Here you find calculated minimum optical phonon frequency and longitudinal speed of sound for 15 crystals that contain yttrium. The method is PBEsol, and the program is the unnamed code.

\begin{tabular}{lrr}
\hline
crystal & min. optical phonon at Γ (cm⁻¹) & longitudinal speed of sound (km/s) \\
\hline
YPt3 (Cu3Au type) & 123.7 & 4.32 \\
Na3Y2ScO6 (C2/m) & 119.2 & 6.50 \\
YAlO3 (Imma) & 116.6 & 7.90 \\
Y3HfN4 (Cmmm) & 113.6 & 7.13 \\
Y3ScAl4In4N12 (P3m1) & 107.5 & 7.17 \\
YScSb (P4/nmm) & 84.0 & 4.88 \\
YTaO4 (Cmc2\_1) & 69.0 & 5.36 \\
Y2GaN3 (P3m1) & 55.0 & 5.74 \\
LaYSe3 (Pnma) & 24.9 & 3.96 \\
YSc2InAs4 (I4/mmm) & -29.7 & 4.94 \\
YIr5 (P6/mmm) & -50.5 & 4.91 \\
YScN2 (P4/mmm) & -147.4 & 8.46 \\
Lu5Y2GaN8 (P4/mmm) & -205.7 & 6.03 \\
Y3Sc2AlN6 (C2/m) & -237.3 & 8.21 \\
YGaN2 (P4/mmm) & -263.0 & 7.05 \\
\hline
\end{tabular}

The minimum optical phonon frequency does not tell you much about the longitudinal speed of sound here. We see no clear trend. The mean minimum optical phonon frequency is −137.9 cm⁻¹ for the 3 crystals that contain gallium. It is 24.5 cm⁻¹ for the remaining crystals. Of all crystals in the table, YPt3 has the highest minimum optical phonon frequency (123.7 cm⁻¹). YGaN2 has the lowest minimum optical phonon frequency (−263.0 cm⁻¹). Look at the sign of each phonon frequency. The program prints an imaginary frequency as a negative value. Such a value shows that the structure is not stable in this form.